The workflow computed band gaps for 14 crystals that contain mercury. It used HSE06 as the method and VASP as the program. The results are collected in the following table. The mean atomic mass is fixed by the composition. The calculations play no part in it.

| crystal | structure | mean atomic mass (u) | band gap (eV) |
|---|---|---|---|
| Zn3Hg2Se4S | R3m | 94.5 | 0.929 |
| Zn3Hg2Se5 | Imm2 | 99.2 | 1.121 |
| Cd5HgSe2S4 | P3m1 | 87.4 | 1.303 |
| GaHgSbSe | R3m | 117.8 | 0.250 |
| CdHg5Se6 | P31m | 132.4 | 0.203 |
| CdHgC2N4 | R-3m | 49.1 | 2.620 |
| Cu2HgGeS4 | I-42m | 66.1 | 1.224 |
| GaHgSbS | R3m | 106.0 | 0.266 |
| HgPb4Te5 | C2/m | 166.7 | 0.307 |
| Zn3HgS4 | P3m1 | 65.6 | 1.898 |
| GaHgSbTe | R3m | 129.9 | 0.195 |
| Mg2CdHgTe4 | P3m1 | 109.0 | 1.331 |
| AlHgSbSe | R3m | 107.1 | 0.534 |
| CdHgS2 | R3m | 94.3 | 1.118 |

- For CdHgC2N4, the band gap is 2.620 eV. No other crystal in the table reaches this value. At the other end, GaHgSbTe has the smallest band gap, 0.195 eV.
- In this table, a higher mean atomic mass tends to go with a smaller band gap. The tendency has exceptions.
- Mg2CdHgTe4 and Zn3Hg2Se4S are an example of an exception. Although the mean atomic mass of Mg2CdHgTe4 is higher, at 109.0 u against 94.5 u, its band gap is larger, at 1.331 eV against 0.929 eV.
- The series GaHgSbS 0.266 eV, GaHgSbSe 0.250 eV, GaHgSbTe 0.195 eV replaces one element by the next one down its group. Each step lowers the band gap.
- The mean band gap is 0.237 eV for the 3 crystals that contain gallium and 1.144 eV for all others.